## Net spin moments per atom of crystals that contain iron

Using VASP 6.6.1 at the r2SCAN level, we calculated the net spin moments per atom of 8 crystals that contain iron. The values are listed below. Structural relaxation was done beforehand, with PBEsol. The mean atomic mass needs no calculation, since it follows from the formula alone.

| crystal | mean atomic mass (u) | net moment per atom (μB) |
|---|---|---|
| YFeNi3Pt (P-6m2) | 86.0 | 0.729 |
| Fe7Co (Cmmm) | 56.2 | 2.484 |
| Fe3CoNi5Pt3 (Pmm2) | 92.1 | 1.345 |
| GaIn2FeS6 (P-6m2) | 54.8 | 0.376 |
| FeNi4Pt (P3m1) | 80.9 | 0.980 |
| Fe2Ni (CdI2 type) | 56.8 | 2.070 |
| Mn3Fe3Ge2 (Pmmn) | 59.7 | 1.719 |
| Nb4FeS8 (F-43m) | 52.6 | 0.314 |

The net spin moment per atom ranges from 0.314 μB for Nb4FeS8 to 2.484 μB for Fe7Co. Knowing the net spin moment per atom of a crystal in this table tells us little about its mean atomic mass.